Results for crystals of space group I-4m2: effective electron mass and volume per atom

We calculate the effective electron mass and volume per atom of 12 crystals of space group I-4m2 with PBE, using SIESTA 5.4.2, and collect the values in the table below.

| crystal | electron mass (mₑ) | volume per atom (Å³) |
|---|---|---|
| Al2GaSb3 | 0.05 | 30.5 |
| Al3Ga2In2As7 | 0.04 | 25.7 |
| Ga3SbP2 | 0.04 | 24.1 |
| Ga5AsP4 | 0.08 | 21.8 |
| ZrHfO4 | 0.66 | 14.4 |
| La3Ti2N3O4 | 0.46 | 13.6 |
| YSc2InN4 | 0.30 | 12.9 |
| Hf2SiSnO8 | 0.55 | 12.3 |
| ZrHfGe2O8 | 0.48 | 12.1 |
| YScP2O8 | 3.04 | 11.5 |
| HfSi2SnO8 | 0.42 | 11.2 |
| TaNbB2O8 | 4.15 | 9.1 |

- The table shows a general tendency for the volume per atom to decrease as the effective electron mass increases, although not in every case.
- ZrHfO4 and HfSi2SnO8 go against this tendency: ZrHfO4 has the larger effective electron mass (0.66 mₑ against 0.42 mₑ), yet its volume per atom is larger (14.4 Å³ against 11.2 Å³).
- The volume per atom ranges from 9.1 Å³ for TaNbB2O8 to 30.5 Å³ for Al2GaSb3.
- The 4 crystals that contain gallium have a mean volume per atom of 25.5 Å³, the others a mean of 12.1 Å³.

Calculations of this kind do not show whether all of these crystals can be made, and some of them exist only on paper.